Each row of the table is one of 11 single layers that contain sulfur. The columns give the ionisation energy, electron affinity and band gap from LAK calculations. VASP was used for all of them. Structure relaxation was done separately, with PBE.

| crystal | ionisation energy (eV) | electron affinity (eV) | band gap (eV) |
|---|---|---|---|
| TiSnS4 | 6.920 | 6.3 | 0.651 |
| ZrTiSn2S8 | 6.988 | 6.2 | 0.759 |
| Bi4Te3S3 | 5.681 | 4.8 | 0.900 |
| ZrSnS4 | 7.101 | 6.2 | 0.928 |
| HfSnS4 | 7.116 | 6.1 | 1.025 |
| Sn2Se3S | 6.530 | 5.2 | 1.298 |
| MoS3 | 6.886 | 5.5 | 1.419 |
| Ge2SeS | 4.742 | 3.0 | 1.694 |
| Bi2S3 | 6.827 | 5.1 | 1.740 |
| Sc4Se3S3 | 7.011 | 4.9 | 2.116 |
| ZnS | 6.302 | 3.0 | 3.305 |

A larger band gap usually means a smaller electron affinity in this table. The link is a tendency, not an exact one. Compare MoS3 with Bi4Te3S3. The band gap of MoS3 is larger, 1.419 eV against 0.900 eV. But the electron affinity of MoS3 is larger, 5.5 eV against 4.8 eV. The mean electron affinity is 6.0 eV for the 5 crystals that contain tin. It is 4.4 eV for the others.